### Computed volume per atom, band gap on the k-point mesh and maximum atomic spin moment of crystals that contain mercury

We look at 9 crystals that contain mercury in this table. The volume per atom, band gap on the k-point mesh and maximum atomic spin moment were calculated with PBE+U, using VASP 6.6.1. Zero stands for any gap under 0.1 eV.

```
crystal      structure  volume per atom (Å³)  gap on the k-point mesh (eV)  max. spin moment of an atom (μB)
Mn7HgO12           R-3                 10.63                           0.0                               4.0
Ni2HgP2O8         Fddd                 12.37                           2.0                               1.8
MnAlHg2O5         Ima2                 12.73                           0.0                               4.0
MnHgSbO4        P4_322                 14.51                           0.0                               4.6
Mn2Hg2OF6        Fd-3m                 14.55                           0.0                               4.6
VAgHgF6          P-31c                 15.24                           0.7                               1.9
K2NiHgF6         Fm-3m                 16.17                           2.0                               1.8
Gd3Ga8Au2Hg       Immm                 20.09                           0.0                               7.0
Gd3Hg6Ge5         Pmmn                 23.51                           0.0                               6.9
```

Compare the maximum atomic spin moment with the band gap on the k-point mesh. On the whole, a larger maximum atomic spin moment comes with a smaller band gap on the k-point mesh. The mean maximum atomic spin moment is 2.8 μB for the 3 crystals that contain fluorine. It is 4.7 μB for all the others.